A table of net spin moment per atom and density of states near the Fermi level for crystals that contain carbon

For 9 crystals that contain carbon we list here the net spin moment per atom and density of states near the Fermi level, which were obtained from calculations with PBE, carried out in Quantum ESPRESSO. The geometries on which these values rest were obtained earlier by relaxation with PBEsol.

```
crystal	net moment per atom (μB)	DOS within 0.2 eV of the Fermi level (states/eV per atom)
Cd2Fe3Co3C2 (P4mm)	0.55	0.852
Zn2Fe3Co3C2 (P4mm)	0.52	0.706
Ti4Cr2CN (P-3m1)	0.50	0.658
Ti4Fe2CN (P-3m1)	0.18	0.604
FeCO3 (R-3c)	0.80	0.865
TiWCN (P3m1)	0.20	0.318
NbMnC (I-4m2)	0.71	0.625
AlFe3C (Pm-3m)	0.60	0.936
Cr4CN3 (Pm-3m)	1.00	0.884
```

The net spin moments per atom range from 0.18 μB for Ti4Fe2CN up to 1.00 μB for Cr4CN3. Comparing the density of states near the Fermi level with the net spin moment per atom, one finds that the two mostly rise together, a higher density of states near the Fermi level going with a larger net spin moment per atom in most of the table.

The tendency does not hold everywhere. Compared with NbMnC, Cd2Fe3Co3C2 has the higher density of states near the Fermi level (0.852 states/eV per atom against 0.625 states/eV per atom) but a net spin moment per atom that is smaller, 0.55 μB against 0.71 μB. Grouping the crystals shows a mean net spin moment per atom of 0.29 μB for the 3 that contain titanium, set against 0.70 μB for all the others.